We look at 6 antimony-doped crystals that contain oxygen in this table. The columns hold the gap between filled and empty levels and maximum atomic spin moment. Every value was calculated with the unnamed code using HSE06. All structures had already been relaxed with r2SCAN. The calculations here used those structures.

```
crystal    crystal structure                             defect  gap between filled and empty levels (eV)  max. spin moment of an atom (μB)
HfTiPb2O6               I4mm         Sb-doped, cell of 40 atoms                                      0.68                              0.60
Cu2O                   Pn-3m         Sb-doped, cell of 24 atoms                                      0.31                              0.28
GeBi2O5               Cmc2_1         Sb-doped, cell of 32 atoms                                      1.32                              0.21
Si3GeO8                   C2         Sb-doped, cell of 48 atoms                                      2.13                              0.20
Sn2O3                      –  Sb-doped, sheet, cell of 30 atoms                                      1.04                              0.19
Mg2SiO4               Cmc2_1         Sb-doped, cell of 42 atoms                                      1.36                              0.15
```

Start with the extremes. Sb-doped HfTiPb2O6 has the largest maximum atomic spin moment in the table, at 0.60 μB. Sb-doped Mg2SiO4 has the smallest, at 0.15 μB. The gap between filled and empty levels and the maximum atomic spin moment tend to move in opposite directions in this table. A crystal with a larger gap between filled and empty levels will most often have a smaller maximum atomic spin moment. A few may break the pattern. Not every pair follows the trend. For Sb-doped HfTiPb2O6 the gap between filled and empty levels is 0.68 eV and the maximum atomic spin moment is 0.60 μB. For Sb-doped Cu2O they are 0.31 eV and 0.28 μB. So Sb-doped HfTiPb2O6 has the larger gap between filled and empty levels, but its maximum atomic spin moment is larger.